Band gaps across a set of crystals that contain oxygen

We calculated the band gaps of 6 crystals that contain oxygen with PBE+D3, using VASP. The results are shown in the table below. The crystal structures used here were relaxed beforehand with a different method, LDA. Unlike the other columns, the mean atomic mass needs no calculation of this kind. We can work it out from the formula alone. It is good to know that PBE+D3 tends to give band gaps smaller than those found by measurement.

```
crystal	mean atomic mass (u)	band gap (eV)
GaAgTeO (R3m)	80.3	0.00
GaAgO2 (P3m1)	52.4	0.00
Zn3BeCd4O8 (Pm)	48.9	0.23
GaCuO2 (P3m1)	41.3	0.00
NaGaO2 (P3m1)	31.2	0.18
Al2O3 (C2/m)	20.4	4.86
```

Comparing any two crystals in the table, the one with the larger band gap will usually have the lower mean atomic mass. This is a general pattern rather than a rule without exceptions. Zn3BeCd4O8 does not follow this pattern. Its band gap of 0.23 eV is larger than the 0.00 eV of GaCuO2, yet its mean atomic mass, 48.9 u, is higher than that of GaCuO2 (41.3 u).